# Summary of band gaps for crystals of space group Cmcm

This memo covers 6 crystals of space group Cmcm. Their band gaps were calculated with SIESTA 5.4.2 using RPBE, and the results are tabulated below. Structural relaxation was carried out separately, with PBE, prior to these calculations. Unlike the other columns, the mean atomic mass is fixed by the formula and not calculated.

```json
[
  {"crystal": "SrAg2Hg", "band gap (eV)": 0.00, "mean atomic mass (u)": 126.0},
  {"crystal": "Lu3TaO7", "band gap (eV)": 3.27, "mean atomic mass (u)": 74.4},
  {"crystal": "Lu3NbO7", "band gap (eV)": 2.64, "mean atomic mass (u)": 66.3},
  {"crystal": "LaMnSi2", "band gap (eV)": 0.00, "mean atomic mass (u)": 62.5},
  {"crystal": "CaIrO3", "band gap (eV)": 0.00, "mean atomic mass (u)": 56.1},
  {"crystal": "MgTi2O5", "band gap (eV)": 2.82, "mean atomic mass (u)": 25.0}
]
```

Comparing band gap with mean atomic mass across the table shows no obvious pattern. With RPBE, calculated band gaps tend to fall below measured values.